Below are 10 crystals of space group P3m1. Their effective electron mass and band gap were computed at the optB88-vdW level with VASP. The geometries used here come from an earlier relaxation with PBEsol. One column is not a calculated result. The mean atomic mass follows from the formula of each crystal.

| crystal | mean atomic mass (u) | electron mass (mₑ) | band gap (eV) |
|---|---|---|---|
| CdPbSe2 | 119 | 0.340 | 0.840 |
| Cd6Te5Se | 116 | 0.050 | 0.355 |
| Zn6Te5Se | 92 | 0.107 | 0.656 |
| ZnCdSe2 | 84 | 0.070 | 0.654 |
| MgCdSe2 | 74 | 0.125 | 1.329 |
| Ba2NiPtO6 | 62 | 1.857 | 0.804 |
| CsRbHfF6 | 57 | 0.586 | 7.425 |
| CsRbSnF6 | 50 | 0.674 | 5.551 |
| CsRbZrF6 | 47 | 3.572 | 7.079 |
| MgGePN | 35 | 0.313 | 1.374 |

A tendency appears when we sort by the band gap. As the band gap becomes larger, the effective electron mass mostly becomes larger. MgGePN and Ba2NiPtO6 run against this tendency. Although MgGePN has the larger band gap (1.374 eV, compared with 0.804 eV for Ba2NiPtO6), its effective electron mass of 0.313 mₑ is smaller than the 1.857 mₑ of Ba2NiPtO6. Consider only the 3 crystals that contain fluorine. Their mean band gap comes to 6.685 eV. The remaining crystals give a mean of 0.859 eV. The largest band gap in the table belongs to CsRbHfF6, at 7.425 eV. The smallest belongs to Cd6Te5Se, at 0.355 eV.